The table lists 8 crystals that contain oxygen together with their formation energy, volume per atom and maximum zone-centre phonon frequency without LO shift. All values were calculated with PBEsol in VASP.

\begin{tabular}{lrrr}
\hline
crystal & formation energy (eV/atom) & volume per atom (Å³) & max. phonon at Γ, no LO shift (cm⁻¹) \\
\hline
LaO (rock salt) & -2.993 & 16.502 & 347 \\
Y2BiO2 (I4/mmm) & -2.800 & 19.632 & 537 \\
Ba2ZrPbO6 (P4/mmm) & -2.586 & 15.175 & 694 \\
Li2AlGaO4 (P-3m1) & -2.234 & 10.307 & 961 \\
Si2GePbO8 (C2/m) & -1.947 & 9.637 & 811 \\
MgZnGeO3 (P3m1) & -1.593 & 13.085 & 565 \\
ZnSnO3 (Amm2) & -1.367 & 16.672 & 717 \\
Na2InAgO2 (I4mm) & -0.836 & 16.887 & 534 \\
\hline
\end{tabular}

The maximum zone-centre phonon frequency without LO shift is highest for Li2AlGaO4 (961 cm⁻¹) and lowest for LaO (347 cm⁻¹). The volume per atom and the maximum zone-centre phonon frequency without LO shift tend to move in opposite directions. A crystal with a larger volume per atom usually has a lower maximum zone-centre phonon frequency without LO shift. The tendency does not hold everywhere. Take Y2BiO2 and LaO. The volume per atom of Y2BiO2 is 19.632 Å³ and that of LaO is 16.502 Å³, so Y2BiO2 has the larger volume per atom. Even so, the maximum zone-centre phonon frequency without LO shift of Y2BiO2 is higher than that of LaO, 537 cm⁻¹ compared with 347 cm⁻¹. The volume per atom alone does not fix the maximum zone-centre phonon frequency without LO shift. LaO and ZnSnO3 have a similar volume per atom, 16.502 Å³ and 16.672 Å³, and still a clearly different maximum zone-centre phonon frequency without LO shift, 347 cm⁻¹ and 717 cm⁻¹.